Computed effective hole mass and band gap for a set of crystals of three elements

Using SIESTA at the PBEsol+D3 level, we have calculated the effective hole mass and band gap of 18 crystals of three elements. The results are collected in the table below. The geometries used here were obtained from earlier relaxations with PBEsol. The mean atomic mass is not a calculated quantity but follows directly from the chemical formula.

```
crystal	structure	hole mass (mₑ)	mean atomic mass (u)	band gap (eV)
LiPN2	I-42d	1.211	16	3.57
Sr2SnO4	I4/mmm	1.323	51	2.66
Si6SnC7	R3m	0.587	27	0.37
Ga5InP6	R3	0.242	54	1.23
In2CdSe4	I-4	0.234	94	0.95
AlGa2N3	I-4m2	0.459	35	2.49
SrCaO4	C2/m	1.231	32	2.83
Sn5PbC6	P3m1	0.177	73	0.58
MgAg6Cl8	Fm-3m	0.658	64	1.22
Zn7Se6S	Imm2	0.261	69	1.53
Ga2CdSe4	I-4	0.286	81	1.49
Ga5InN6	R3	0.393	46	1.43
CaBeO4	P2_1/c	2.348	19	2.16
Zn7Se2S5	I-4m2	0.372	55	2.00
AlIn2N3	I-4m2	0.213	50	0.62
MgZn5O6	P31m	0.612	37	1.28
MgZn4S5	I-4	0.413	45	2.56
Al5As3P2	R3m	0.301	42	1.22
```

The mean atomic mass and the effective hole mass broadly move in opposite directions: where the former is higher, the latter is usually smaller. MgAg6Cl8 and Al5As3P2 run counter to this tendency. The mean atomic mass of MgAg6Cl8 (64 u) exceeds that of Al5As3P2 (42 u), whereas the effective hole mass of MgAg6Cl8 (0.658 mₑ) is larger than that of Al5As3P2 (0.301 mₑ). Averaged over the 4 crystals that contain oxygen, the effective hole mass is 1.379 mₑ. For the other crystals the mean is 0.415 mₑ.